The table below lists the work function and density of states near the Fermi level of 10 films with (001) faces, all calculated with r2SCAN+rVV10 in VASP. The atomic positions and cell shapes were relaxed in advance, using r2SCAN.

```
crystal	crystal structure	film	work function (eV)	DOS within 0.2 eV of the Fermi level (states/eV per atom)
ZrC(001)	rock salt	14.0 Å	4.14	0.1
YbSi(001)	Cmcm	11.5 Å	3.54	0.2
MoO2(001)	P4_2/mnm	5.4 Å	4.41	0.3
TaC(001)	rock salt	11.1 Å	3.66	0.3
ZrN(001)	rock salt	6.8 Å	2.16	0.3
Sr2CrO4(001)	I4/mmm	18.8 Å	3.13	0.4
CoNiB2(001)	P2_1/m	16.0 Å	4.67	0.5
WP(001)	Pnma	12.5 Å	4.96	0.5
IrW(001)	Pmma	19.2 Å	5.20	0.7
Sr(001)	bcc	11.7 Å	2.61	1.6
```

In this table, the density of states near the Fermi level and the work function show no clear relation to each other. Looking down the work function column, the largest value belongs to IrW(001) (5.20 eV) and the smallest to ZrN(001) (2.16 eV).